# Results for crystals that contain manganese: mean nearest-neighbour distance, net spin moment per atom and degree of spin polarisation near the Fermi level

For 8 crystals that contain manganese I computed the mean nearest-neighbour distance, net spin moment per atom and degree of spin polarisation near the Fermi level with PBE in VASP. The table gives the results.

| crystal | structure | mean nearest-neighbour distance (Å) | net moment per atom (μB) | degree of spin polarisation (%) |
|---|---|---|---|---|
| Mn4H5 | P-42m | 1.77 | 1.32 | 41 |
| Mn2CuO3 | I4/mmm | 2.12 | 1.50 | 60 |
| MnGaCu2Se4 | I-4 | 2.43 | 0.50 | 99 |
| MnFe4Co3Pt2 | Pm | 2.47 | 2.04 | 35 |
| MnFe3Ni2Pd2 | P4mm | 2.58 | 1.76 | 59 |
| MnZnAlCu | P4mm | 2.60 | 0.60 | 22 |
| MnZn2Cu | P4/mmm | 2.63 | 0.69 | 33 |
| MnGaPt2 | Heusler | 2.69 | 1.04 | 17 |

MnGaPt2 has the largest mean nearest-neighbour distance in the table (2.69 Å), and Mn4H5 has the smallest mean nearest-neighbour distance (1.77 Å). Crystals with a higher degree of spin polarisation near the Fermi level mostly have a smaller mean nearest-neighbour distance.

This does not hold for MnGaCu2Se4 and Mn4H5. With 99 % against 41 %, MnGaCu2Se4 has the higher degree of spin polarisation near the Fermi level, yet its mean nearest-neighbour distance is larger: 2.43 Å against 1.77 Å. Mn2CuO3 and MnFe3Ni2Pd2 have nearly the same degree of spin polarisation near the Fermi level (60 % and 59 %) but clearly different mean nearest-neighbour distances (2.12 Å and 2.58 Å).